# Crystals that contain mercury and their elastic constant C33, shear modulus and elastic constant C13

The table contains 7 crystals that contain mercury. For each crystal it shows the elastic constant C33, shear modulus and elastic constant C13, calculated with MACE-MPA-0+D3(BJ) in MACE.

```
crystal             C33 (GPa)  shear modulus (GPa)  C13 (GPa)
HgI2 (P4_2/nmc)          10.0                 3.05       6.17
Au2HgSiTe4 (I-42m)       51.5                 8.68      45.08
CdHg4S5 (I-4m2)          62.5                12.77      51.79
Cd3Hg2SeS4 (R3m)         84.2                12.15      39.50
Zn3Cd2HgTe6 (P3m1)       86.1                14.80      28.92
MgBeHg2S4 (P3m1)        123.0                14.86      50.61
MgHgO2 (R-3m)           364.8                28.78      48.35
```

The elastic constant C33 and the shear modulus tend to rise together: a higher elastic constant C33 usually goes with a higher shear modulus. Compare Cd3Hg2SeS4 and CdHg4S5. Cd3Hg2SeS4 has the higher elastic constant C33, 84.2 GPa against 62.5 GPa. Its shear modulus, however, is lower: 12.15 GPa against 12.77 GPa. The highest shear modulus in the table belongs to MgHgO2 (28.78 GPa), and the lowest to HgI2 (3.05 GPa).